Calculated elastic constant C13 and mean nearest-neighbour distance of crystals of space group I-42d

For each of 11 crystals of space group I-42d the table gives elastic constant C13 and mean nearest-neighbour distance from PBEsol calculations run in GPAW.

| crystal | C13 (GPa) | mean nearest-neighbour distance (Å) |
|---|---|---|
| ZnGeSb2 | 39.9 | 2.6175 |
| Ga2GeSe | 43.5 | 2.4631 |
| Ga2SiSe | 46.9 | 2.4376 |
| ZnSnAs2 | 47.1 | 2.4928 |
| Ga2SiS | 51.4 | 2.4036 |
| AlAgSe2 | 54.3 | 2.4565 |
| CdGeP2 | 59.2 | 2.3899 |
| AgGaS2 | 64.3 | 2.3558 |
| MgSiP2 | 65.1 | 2.3244 |
| GaBAs2 | 66.5 | 2.1869 |
| MgSiN2 | 156.3 | 1.8437 |

The largest mean nearest-neighbour distance belongs to ZnGeSb2, at 2.6175 Å, and the smallest mean nearest-neighbour distance to MgSiN2, at 1.8437 Å. On the whole, the mean nearest-neighbour distance is smaller for crystals whose elastic constant C13 is higher. An exception: ZnSnAs2 has a higher elastic constant C13 than Ga2GeSe (47.1 GPa against 43.5 GPa), yet its mean nearest-neighbour distance is larger (2.4928 Å against 2.4631 Å).